We calculate the lattice parameter b, density and volume per atom of 8 crystals of space group Pmm2 that contain hydrogen with PBE in VASP 6.6.1, and the following table reports the results.

| crystal | b (Å) | density (g/cm³) | volume per atom (Å³) |
|---|---|---|---|
| ZrHfH2 | 3.22 | 8.83 | 12.782 |
| ZrHClO | 3.33 | 4.16 | 14.323 |
| ZrSnH2 | 3.36 | 5.76 | 15.277 |
| ZrGeH2 | 3.51 | 5.33 | 12.922 |
| BaTiH2S2 | 3.68 | 4.49 | 15.508 |
| BaTiH2Se2 | 3.89 | 5.53 | 17.285 |
| BaTiTe2H2 | 4.20 | 6.00 | 20.419 |
| Li2AsH2Cl | 4.35 | 2.11 | 16.553 |

BaTiTe2H2 shows the largest volume per atom in the table (20.419 Å³), while ZrHfH2 shows the smallest (12.782 Å³). As a rule, though not without exception, the crystals with the larger lattice parameter b also show the larger volume per atom. Compare ZrGeH2 with ZrHClO. The lattice parameter b of ZrGeH2 is larger (3.51 Å against 3.33 Å), while its volume per atom is smaller (12.922 Å³ against 14.323 Å³). The mean volume per atom is 13.826 Å³ among the 4 crystals that contain zirconium and 17.441 Å³ among the others.